# Computed lattice parameter a, minimum direct gap and density for crystals of space group P6_3/mmc

For 11 crystals of space group P6_3/mmc I calculated lattice parameter a, minimum direct gap and density with r2SCAN+D4. The runs were done in the unnamed code, and the results are in the table. Mean atomic mass is fixed by composition and is listed for reference, not as a result.

| crystal | mean atomic mass (u) | a (Å) | minimum direct gap (eV) | density (g/cm³) |
|---|---|---|---|---|
| LiAlS2 | 24.51 | 3.55 | 2.84 | 2.112 |
| Mg2AlInO5 | 30.05 | 3.27 | 3.36 | 4.439 |
| AlN | 20.49 | 3.28 | 4.10 | 3.534 |
| GaN | 41.87 | 3.29 | 1.97 | 6.279 |
| GaS | 50.89 | 3.58 | 2.27 | 3.908 |
| AlAgS2 | 49.74 | 3.51 | 2.24 | 4.260 |
| GaSe | 74.35 | 3.76 | 1.51 | 4.999 |
| InCuSe2 | 84.08 | 4.04 | 0.80 | 5.360 |
| GaTe | 98.66 | 4.07 | 1.19 | 5.343 |
| InSe | 96.90 | 4.03 | 0.88 | 5.373 |
| AlInCd2O5 | 49.62 | 3.36 | 0.97 | 6.345 |

In most cases, the crystal with the higher density has the smaller minimum direct gap. Mg2AlInO5 and GaS do not fit the tendency. The density of Mg2AlInO5 is higher (4.439 g/cm³ against 3.908 g/cm³), while its minimum direct gap is larger (3.36 eV against 2.27 eV). GaN and InCuSe2 are another exception: GaN has the higher density (6.279 g/cm³ against 5.360 g/cm³), yet its minimum direct gap is larger (1.97 eV against 0.80 eV).